Below are minimum optical phonon frequency and elastic constant C44 of 11 crystals of space group R-3m that contain silicon. All values come from MACE-MPA-0 calculations in MACE 0.3.16.

| crystal | min. optical phonon at Γ (cm⁻¹) | C44 (GPa) |
|---|---|---|
| InFe2Co4Si | 125 | 74 |
| TiRuSi4 | 111 | 92 |
| ZrNiSi4 | 104 | 78 |
| FeRuSi4 | 99 | 65 |
| Fe2Co4SiSb | 98 | 57 |
| HfTaSi2 | 98 | 116 |
| CoRuSi4 | 86 | 30 |
| SiSn | 68 | 19 |
| CoNi4Si10 | 58 | 50 |
| MoSiN2 | -43 | 71 |
| TiSiO4 | -191 | 19 |

Where the minimum optical phonon frequency is higher, the elastic constant C44 is mostly higher as well. One exception is InFe2Co4Si compared with HfTaSi2: its minimum optical phonon frequency is higher (125 cm⁻¹ against 98 cm⁻¹), but its elastic constant C44 is lower (74 GPa against 116 GPa). For FeRuSi4 and HfTaSi2, the minimum optical phonon frequency is nearly equal (99 cm⁻¹, 98 cm⁻¹), whereas the elastic constant C44 is clearly not (65 GPa, 116 GPa). Negative frequencies in the table denote imaginary modes, so the structure is not stable in this form.